## Results for films with (110) faces: net spin moment per atom, density of states near the Fermi level and work function

The following table covers 8 films with (110) faces. It shows their calculated net spin moment per atom, density of states near the Fermi level and work function, obtained with PBEsol in VASP.

```
crystal	crystal structure	film	net moment per atom (μB)	DOS within 0.2 eV of the Fermi level (states/eV per atom)	work function (eV)
CePt(110)	Cmcm	3.6 Å	0.5	4.688	2.36
GdC2(110)	I4/mmm	13.0 Å	2.3	0.347	2.77
Zr2Fe3Rh5(110)	–	10 Å, Zr at the surface	1.1	1.035	3.95
MnFeNi2(110)	Pmmm	8.1 Å	1.8	1.186	4.84
Mg3CoO4(110)	–	12 Å, Co at the surface	0.4	0.325	4.85
Fe(110)	bcc	11.9 Å	2.3	1.065	4.91
CoNiPt(110)	I4mm	5.6 Å	1.0	1.440	5.23
FeB(110)	I4_1/amd	4.1 Å	0.6	0.756	5.29
```

The largest work function in this set belongs to FeB(110), and the smallest work function belongs to CePt(110). Their values are 5.29 eV and 2.36 eV. Knowing the density of states near the Fermi level of a crystal here tells us little about its work function. The two are not clearly related.